### Surface energy and mean nearest-neighbour distance of films with (110) faces that contain copper

The table lists surface energy and mean nearest-neighbour distance for 15 films with (110) faces that contain copper, calculated with PET-OMat-S in UPET.

| crystal | crystal structure | film | surface energy (J/m²) | mean nearest-neighbour distance (Å) |
|---|---|---|---|---|
| GaCuS2(110) | I-42d | 3.8 Å | 0.33 | 2.2304 |
| NiCuSi(110) | half-Heusler | 7.6 Å | 1.37 | 2.3147 |
| AlCoCu(110) | half-Heusler | 5.8 Å | 1.32 | 2.3618 |
| TlCuSe2(110) | I-42d | 4.1 Å | 0.24 | 2.4269 |
| CoCu3(110) | Fm-3m | 4.1 Å | 1.56 | 2.4448 |
| Fe2CoCu(110) | Pmmm | 6.2 Å | 1.98 | 2.4556 |
| NiCu5(110) | C2/m | 9.8 Å | 1.80 | 2.4830 |
| NiCuIrRu(110) | Pmm2 | 4.4 Å | 1.98 | 2.5246 |
| Al3InCu2(110) | Fmm2 | 4.3 Å | 0.85 | 2.5348 |
| Al4CuPt(110) | Cmme | 4.5 Å | 1.06 | 2.5428 |
| TaAlCu2(110) | P4/mmm | 8.1 Å | 1.78 | 2.5437 |
| MgTiCu2(110) | P4/mmm | 8.8 Å | 1.36 | 2.5662 |
| AlCu(110) | P4/mmm | 15.8 Å | 1.21 | 2.5974 |
| LuInCu2(110) | Heusler | 9.3 Å | 1.16 | 2.7879 |
| YCu(110) | CsCl type | 9.7 Å | 0.87 | 2.8155 |

Surface energy and mean nearest-neighbour distance show no clear relation in this table. Mean surface energy: 1.72 J/m² for the 3 crystals that contain nickel, 1.14 J/m² for the rest.